Comparing Young's modulus, elastic constant C11 and lattice parameter a across crystals with the rock-salt structure

For 7 crystals with the rock-salt structure, the Young's modulus, elastic constant C11 and lattice parameter a were calculated with rigid-ion Morse. The calculations were done in LAMMPS. The table shows the results.

| crystal | Young's modulus (GPa) | C11 (GPa) | a (Å) |
|---|---|---|---|
| BaO | 75 | 137.94 | 5.5011 |
| SrO | 105 | 171.54 | 5.1453 |
| CaO | 167 | 269.22 | 4.7748 |
| CoO | 237 | 264.05 | 4.2429 |
| MgO | 253 | 295.35 | 4.2402 |
| ZnO | 286 | 326.48 | 4.1684 |
| NiO | 290 | 346.57 | 4.1897 |

NiO has a Young's modulus of 290 GPa. This is the highest Young's modulus in the table. BaO has the lowest Young's modulus, at 75 GPa. When the Young's modulus is higher, the elastic constant C11 is usually higher too. The trend does not hold for CoO and CaO. CoO has a Young's modulus of 237 GPa, while CaO has 167 GPa. However, CoO has an elastic constant C11 of 264.05 GPa, which is lower than the 269.22 GPa of CaO. In the series MgO 253 GPa, CaO 167 GPa, SrO 105 GPa, BaO 75 GPa, one element is replaced by the next one down its group. Each step decreases the Young's modulus.